Results for crystals of space group I4/mmm: maximum zone-centre phonon frequency without LO shift and Fermi velocity

Below you will find maximum zone-centre phonon frequency without LO shift and Fermi velocity of 9 crystals of space group I4/mmm. The numbers come from PBE+D3(BJ) calculations run in VASP.

```
crystal	max. phonon at Γ, no LO shift (cm⁻¹)	mean Fermi velocity (×10⁵ m/s)
WP2	351.6	6.84
Al2Cu	297.2	11.36
WGe2	272.1	4.67
PdP2	241.1	5.42
TaAs2	226.4	9.06
AlAu2	207.3	11.72
In2Cu	129.7	12.40
LaI2	125.5	4.31
CuBi2	108.2	8.77
```

There is no obvious pattern connecting Fermi velocity with maximum zone-centre phonon frequency without LO shift in the table. In2Cu comes out on top for Fermi velocity with 12.40 ×10⁵ m/s, while LaI2 sits at the bottom with 4.31 ×10⁵ m/s.